We calculated the distance to the site's neighbours and maximum atomic spin moment of 7 point defects in crystals that contain silicon with PBEsol. The calculations used GPAW 26.7.0. The table gives the results.

| crystal | crystal structure | defect | mean distance to neighbours (Å) | max. spin moment of an atom (μB) |
|---|---|---|---|---|
| MnSi | P2_13 | 25% Zn | 2.607 | 1.34 |
| Co4SiGe3 | R3 | 6.25% Fe, −1% biaxial strain in the (0001) plane | 2.587 | 0.57 |
| SiC | wurtzite | 25% Sb, −0.75% biaxial strain in the (0001) plane | 2.315 | 0.20 |
| SiS2 | I-42d | Ni-doped, cell of 24 atoms | 2.142 | 0.77 |
| SiO2 | I-4m2 | 10% Bi | 2.099 | 0.18 |
| SiGe5N8 | F-43m | 3.12% C | 1.971 | 0.13 |
| HfSiO4 | F-43m | Al-doped, cell of 24 atoms | 1.753 | 0.08 |

The distance to the site's neighbours ranges from 1.753 Å for Al-doped HfSiO4 to 2.607 Å for MnSi with 25% Zn. Maximum atomic spin moment and distance to the site's neighbours mostly rise together. A larger maximum atomic spin moment usually comes with a larger distance to the site's neighbours. Ni-doped SiS2 and Co4SiGe3 with 6.25% Fe go against this trend. The maximum atomic spin moment of Ni-doped SiS2 is larger (0.77 μB against 0.57 μB). Yet its distance to the site's neighbours is smaller: 2.142 Å against 2.587 Å.